The data set covers 9 crystals that contain oxygen. For each of them the table gives the band gap, minimum optical phonon frequency, density and formation energy, calculated with PBE in VASP.

```
crystal            band gap (eV)  min. optical phonon at Γ (cm⁻¹)  density (g/cm³)  formation energy (eV/atom)
ZrGeO4 (P4/mmm)            0.000                          -532.66             6.03                       -2.07
Sr2ScTaO6 (Pmm2)           1.581                           -48.00             6.03                       -3.15
BaSrReSnO6 (P3m1)          0.000                          -129.35             4.94                       -1.93
K2CO3 (C2/c)               3.752                            61.61             2.31                       -1.80
GeSnO4 (Pnc2)              1.005                           144.74             6.45                       -1.57
MgGe2TeO6 (Fm-3m)          2.018                          -241.61             5.38                       -1.14
BaSrSnPbO6 (P3m1)          1.612                          -127.86             5.59                       -1.76
LiAlO2 (Cmmm)              4.062                           106.71             2.55                       -2.69
ZrSiO4 (P-42_1m)           2.734                            36.08             4.86                       -2.86
```

BaSrReSnO6 and ZrSiO4 show how far apart the band gap can be at nearly equal density: 4.94 g/cm³ and 4.86 g/cm³ for the density, 0.000 eV and 2.734 eV for the band gap. As a rule, the band gap is smaller where the density is higher, though not in every case.

Sr2ScTaO6 has a higher density than BaSrReSnO6 (6.03 g/cm³ against 4.94 g/cm³), yet its band gap is larger (1.581 eV against 0.000 eV). Averaged over the 3 crystals that contain tin, the band gap is 0.872 eV. For the rest it is 2.358 eV.

If a phonon frequency below is negative, read it as imaginary. The structure is then not stable in this form.